Crystals that contain oxygen: degree of spin polarisation near the Fermi level, net spin moment per atom and density of states near the Fermi level

Using rSCAN as implemented in VASP 6.6.1, the degree of spin polarisation near the Fermi level, net spin moment per atom and density of states near the Fermi level of 8 crystals that contain oxygen were calculated. The results are shown below. The crystal structures had been relaxed with PBE before these calculations.

```json
[
  {"crystal": "Na2CoNiO4 (P-3m1)", "degree of spin polarisation (%)": 9, "net moment per atom (μB)": 0.52, "DOS within 0.2 eV of the Fermi level (states/eV per atom)": 0.88},
  {"crystal": "ZnCuO2 (Pmc2_1)", "degree of spin polarisation (%)": 96, "net moment per atom (μB)": 0.25, "DOS within 0.2 eV of the Fermi level (states/eV per atom)": 0.53},
  {"crystal": "LaFe2SbO6 (R3)", "degree of spin polarisation (%)": 29, "net moment per atom (μB)": 0.68, "DOS within 0.2 eV of the Fermi level (states/eV per atom)": 0.48},
  {"crystal": "Ba2LaIrO6 (R-3)", "degree of spin polarisation (%)": 100, "net moment per atom (μB)": 0.20, "DOS within 0.2 eV of the Fermi level (states/eV per atom)": 0.33},
  {"crystal": "CuSnO3 (C2/m)", "degree of spin polarisation (%)": 100, "net moment per atom (μB)": 0.20, "DOS within 0.2 eV of the Fermi level (states/eV per atom)": 0.30},
  {"crystal": "Ba2HfVO6 (P4/mmm)", "degree of spin polarisation (%)": 100, "net moment per atom (μB)": 0.10, "DOS within 0.2 eV of the Fermi level (states/eV per atom)": 0.21},
  {"crystal": "NbFePb2O6 (Amm2)", "degree of spin polarisation (%)": 53, "net moment per atom (μB)": 0.49, "DOS within 0.2 eV of the Fermi level (states/eV per atom)": 0.09},
  {"crystal": "TaFePb2O6 (Pmm2)", "degree of spin polarisation (%)": 49, "net moment per atom (μB)": 0.49, "DOS within 0.2 eV of the Fermi level (states/eV per atom)": 0.08}
]
```

Where the net spin moment per atom is larger, the degree of spin polarisation near the Fermi level is mostly lower. Not every pair follows the pattern. For LaFe2SbO6 and Na2CoNiO4, the net spin moments per atom are 0.68 μB and 0.52 μB, so LaFe2SbO6 has the larger net spin moment per atom, yet the degrees of spin polarisation near the Fermi level are 29 % and 9 %, and the degree of spin polarisation near the Fermi level of LaFe2SbO6 is the higher one. Averaged over the 3 crystals that contain iron, the degree of spin polarisation near the Fermi level is 44 %, compared with 81 % for the rest.